For 14 crystals that contain indium, the Young's modulus and Grüneisen parameter were obtained from PET-OMAD-S calculations in UPET and are collected in the following table.

```
crystal       structure  Young's modulus (GPa)  Grüneisen parameter at 300 K
GaInCdTe4           I-4                     41                         0.506
AgInTe2           I-42d                     43                         1.088
InAs          NiAs type                     43                         2.135
LiInSn     half-Heusler                     45                         1.507
Li2InAu           F-43m                     54                         1.669
InCuSe2           I-42d                     54                         0.742
InAgSe2            R-3m                     65                         2.175
Ga2InAs3           Imm2                     78                         0.687
InNiBi     half-Heusler                     82                         1.750
YInPd2          Heusler                     85                         2.504
GaInP2              R3m                     88                         0.606
LiIn2Ir         Heusler                    102                         1.966
InCu3        Cu3Au type                    106                         2.235
ScInSi2O7            C2                    172                         0.462
```

For the crystals in the table, the Grüneisen parameter gives no clear indication of the Young's modulus. The Grüneisen parameter ranges from 0.462 for ScInSi2O7 to 2.504 for YInPd2.